# Ionisation energy, electron affinity and band gap of films that contain oxygen

Here we collect the ionisation energy, electron affinity and band gap of 13 films that contain oxygen. Every value was calculated with PBEsol, using CP2K. Before these calculations, all structures were relaxed with PBE.

| crystal | crystal structure | film | ionisation energy (eV) | electron affinity (eV) | band gap (eV) |
|---|---|---|---|---|---|
| LaCuSeO(100) | P4/nmm | 8.1 Å | 3.672 | 2.3 | 1.42 |
| Lu2O3(0001) | P-3m1 | 17.3 Å | 6.508 | 2.9 | 3.59 |
| SrMoO4(001) | I4_1/a | 12.2 Å | 7.185 | 3.5 | 3.64 |
| HfO2(001) | Pbca | 15.3 Å | 7.261 | 3.5 | 3.71 |
| MgSiO3(11-20) | R3c | 7.3 Å | 6.895 | 3.5 | 3.35 |
| Sr2TiSnO6(100) | I4/m | 11.3 Å | 6.384 | 3.8 | 2.59 |
| HfTiO4(010) | Pc | 10.0 Å | 7.419 | 4.5 | 2.96 |
| TiO2(001) | C2/m | 6.3 Å | 7.096 | 4.6 | 2.46 |
| SiO2(0001) | – | 7 Å, O at the surface | 8.422 | 5.0 | 3.44 |
| ZnSnO3(0001) | R-3 | 19.1 Å | 7.022 | 5.6 | 1.42 |
| SnSiO4(010) | Cmmm | 9.8 Å | 7.000 | 5.8 | 1.22 |
| AgIO4(110) | I-42m | 3.7 Å | 7.161 | 5.9 | 1.21 |
| LiBiO3(11-20) | R-3c | 5.5 Å | 7.188 | 6.8 | 0.36 |

No crystal here goes above the band gap of HfO2(001), which is 3.71 eV, or below that of LiBiO3(11-20), which is 0.36 eV. As a rule of thumb, the band gap tends to be smaller where the electron affinity is larger. There are exceptions. Not all crystals follow this pattern. The electron affinity is larger for SiO2(0001) (5.0 eV) than for LaCuSeO(100) (2.3 eV), whereas the band gap of SiO2(0001) (3.44 eV) is larger than that of LaCuSeO(100) (1.42 eV).